I used UPET with PET-MAD-S 1.6 to calculate the Young's modulus, volume per atom and formation energy of 12 crystals of space group C222, and the table lists the results. The mean atomic mass in the table is not a result of the calculations but follows from the chemical formula.

<table>
<tr><th>crystal</th><th>mean atomic mass (u)</th><th>Young's modulus (GPa)</th><th>volume per atom (Å³)</th><th>formation energy (eV/atom)</th></tr>
<tr><td>AuHgSn8</td><td>134.72</td><td>28</td><td>26.4</td><td>0.1251</td></tr>
<tr><td>AuPdSn8</td><td>125.31</td><td>51</td><td>24.9</td><td>−0.0594</td></tr>
<tr><td>Al8Cu3Ru</td><td>42.30</td><td>68</td><td>14.9</td><td>−0.2382</td></tr>
<tr><td>YScTa2Ga4As4</td><td>89.53</td><td>183</td><td>17.7</td><td>−0.4329</td></tr>
<tr><td>Zr3HfSi8</td><td>56.40</td><td>207</td><td>16.5</td><td>−0.5213</td></tr>
<tr><td>Zr2TiWSi8</td><td>53.24</td><td>251</td><td>15.0</td><td>−0.4123</td></tr>
<tr><td>Ta2WGe6</td><td>109.06</td><td>269</td><td>15.6</td><td>−0.0613</td></tr>
<tr><td>NbW2Ge6</td><td>99.60</td><td>280</td><td>15.3</td><td>0.0046</td></tr>
<tr><td>HfNb3Si8</td><td>56.82</td><td>283</td><td>14.8</td><td>−0.5184</td></tr>
<tr><td>Ta2NbSi6</td><td>69.26</td><td>326</td><td>14.3</td><td>−0.4861</td></tr>
<tr><td>Ta2VSi6</td><td>64.59</td><td>327</td><td>13.7</td><td>−0.4466</td></tr>
<tr><td>NbW2Si6</td><td>69.90</td><td>356</td><td>13.6</td><td>−0.3297</td></tr>
</table>

The Young's modulus ranges from 28 GPa for AuHgSn8 to 356 GPa for NbW2Si6. As a tendency, the Young's modulus and the volume per atom run in opposite directions: the crystals whose Young's modulus is higher mostly have a volume per atom that is smaller. Compared with Al8Cu3Ru, Ta2WGe6 has a higher Young's modulus, 269 GPa against 68 GPa. Its volume per atom, however, is larger: 15.6 Å³ for Ta2WGe6 and 14.9 Å³ for Al8Cu3Ru. Of the crystals in the table, 6 contain silicon. Their mean Young's modulus is 292 GPa, compared with 146 GPa for the remaining ones.